We compute the mean nearest-neighbour distance and density of 14 crystals of three elements with LDA, using CP2K, and collect the results in the table below. Unlike the other columns, the mean atomic mass is not a calculated result. It follows from the formula alone.

| crystal | mean atomic mass (u) | mean nearest-neighbour distance (Å) | density (g/cm³) |
|---|---|---|---|
| Na3VO4 (I-42m) | 23.0 | 1.911 | 2.7 |
| MgZn3S4 (R3m) | 43.6 | 2.311 | 3.7 |
| TiBrO (Pmmn) | 47.9 | 2.166 | 4.7 |
| KAgBr2 (Pmmm) | 76.7 | 2.883 | 4.7 |
| MgZnTe2 (Cm) | 86.2 | 2.653 | 4.8 |
| Zn2AsO5 (P-1) | 35.7 | 1.776 | 5.0 |
| Zn5CdP4 (P-42m) | 56.3 | 2.418 | 5.1 |
| CdHgS2 (R3m) | 94.3 | 2.516 | 6.4 |
| BiVO4 (I4_1/amd) | 54.0 | 1.817 | 6.4 |
| VTl3Se4 (I-43m) | 122.5 | 2.576 | 7.5 |
| TiAlCu6 (Pmm2) | 57.0 | 2.502 | 8.0 |
| Hg3Te2Se (I-4m2) | 156.0 | 2.729 | 8.1 |
| TiInCu2 (Heusler) | 72.4 | 2.646 | 8.4 |
| V3BiSb (R-3m) | 96.7 | 2.638 | 9.2 |

KAgBr2 has the largest mean nearest-neighbour distance in the table (2.883 Å), and Zn2AsO5 has the smallest mean nearest-neighbour distance (1.776 Å). A larger mean nearest-neighbour distance mostly goes with a higher mean atomic mass in this set. The trend does not hold for KAgBr2 and VTl3Se4. Although the mean nearest-neighbour distance of KAgBr2 is larger (2.883 Å against 2.576 Å), its mean atomic mass is lower (76.7 u against 122.5 u).